Calculated values of lattice parameter c, density of states near the Fermi level and volume per atom across crystals of space group R3 that contain platinum

For 7 crystals of space group R3 that contain platinum, the table reports the lattice parameter c, density of states near the Fermi level and volume per atom. All entries come from PBE calculations that we run in CP2K.

| crystal | c (Å) | DOS within 0.2 eV of the Fermi level (states/eV per atom) | volume per atom (Å³) |
|---|---|---|---|
| Al3Pd3PtGe | 8.51 | 0.2 | 15.04 |
| Al4Ni3Pt | 8.19 | 0.3 | 13.06 |
| NiPt3Si4 | 8.28 | 0.3 | 14.48 |
| Ni3PtSi4 | 8.00 | 0.4 | 12.48 |
| In4Ni3Pt | 8.55 | 0.4 | 16.98 |
| Co3PtSi4 | 7.96 | 0.5 | 11.83 |
| Zn4Ni3Pt | 8.57 | 0.5 | 13.33 |

Zn4Ni3Pt has the largest lattice parameter c in the table (8.57 Å), and Co3PtSi4 has the smallest lattice parameter c (7.96 Å). A larger lattice parameter c mostly goes with a larger volume per atom in this set. One exception is Zn4Ni3Pt: its lattice parameter c is larger than that of Al3Pd3PtGe (8.57 Å against 8.51 Å), yet its volume per atom is smaller (13.33 Å³ against 15.04 Å³). Although the lattice parameter c of In4Ni3Pt (8.55 Å) is close to that of Zn4Ni3Pt (8.57 Å), their volume per atom differs clearly, at 16.98 Å³ and 13.33 Å³. Averaged over the 3 crystals that contain silicon, the lattice parameter c is 8.08 Å. The other crystals give a mean of 8.46 Å.